# Computed formation energy and volume per atom for a set of crystals that contain silver

Calculations with LDA in VASP provide the formation energy and volume per atom of 11 crystals that contain silver, which are set out in the table below. The column of mean atomic masses stands apart from the rest, as these values follow from the formula rather than from the calculations.

| crystal | structure | formation energy (eV/atom) | mean atomic mass (u) | volume per atom (Å³) |
|---|---|---|---|---|
| Al6CuAg | P4/mmm | -0.008 | 41.7 | 15.2 |
| Ag3Pd | Cmmm | -0.043 | 107.5 | 15.5 |
| InAgSn | Cm | -0.035 | 113.8 | 23.3 |
| Al4Ni2AgIr | P4/mmm | -0.559 | 65.7 | 12.9 |
| AgSbI4 | P3m1 | -0.461 | 122.9 | 31.9 |
| AgBiSe2 | R3m | -0.049 | 118.7 | 28.8 |
| MgAg | CsCl type | -0.273 | 66.1 | 17.0 |
| CuAgO | Cmme | -0.390 | 62.5 | 14.0 |
| Ag5PdSn2 | Pmm2 | -0.128 | 110.4 | 17.1 |
| Ni2Cu11Ag3 | P3m1 | 0.111 | 71.3 | 11.9 |
| InAgS | Cmme | 0.029 | 84.9 | 27.8 |

For the crystals considered here, knowing the volume per atom says little about the formation energy, as no consistent relation between them can be seen. The highest formation energy in the table is found for Ni2Cu11Ag3, namely 0.111 eV/atom, and the lowest for Al4Ni2AgIr, namely -0.559 eV/atom. With LDA, the calculated volumes generally fall short of measured ones by a small margin, so that the densities are somewhat overestimated.